For 8 films with (110) faces, the surface energy, density of states near the Fermi level and work function were calculated with r2SCAN, using GPAW 26.7.0, and are listed below.

```
crystal          crystal structure    film  surface energy (J/m²)  DOS within 0.2 eV of the Fermi level (states/eV per atom)  work function (eV)
TiFe(110)                CsCl type  16.5 Å                    2.9                                                       0.47                 4.5
Al3Cu2Ag(110)                 P2/m   9.5 Å                    0.8                                                       0.23                 4.3
WSi2(110)                   I4/mmm  11.3 Å                    2.4                                                       0.40                 4.3
TiTaSi2Ge2(110)               F222   8.5 Å                    2.2                                                       0.56                 4.2
TaC(110)               zinc blende  10.2 Å                    2.4                                                       0.35                 4.0
LiIn(110)                CsCl type  18.9 Å                    0.4                                                       0.31                 3.6
ZrTi2CN2(110)                 I4mm   8.7 Å                    1.5                                                       0.26                 2.8
KHg2(110)                     Imma   4.3 Å                    0.3                                                       0.61                 2.7
```

- Across the table, the surface energy mostly increases with the work function.
- The tendency does not hold for Al3Cu2Ag(110) compared with TaC(110). Although the work function of Al3Cu2Ag(110) is larger, at 4.3 eV against 4.0 eV, its surface energy of 0.8 J/m² is lower than the 2.4 J/m² of TaC(110).
- TiFe(110) shows the largest work function in the table, 4.5 eV. The smallest work function, 2.7 eV, belongs to KHg2(110).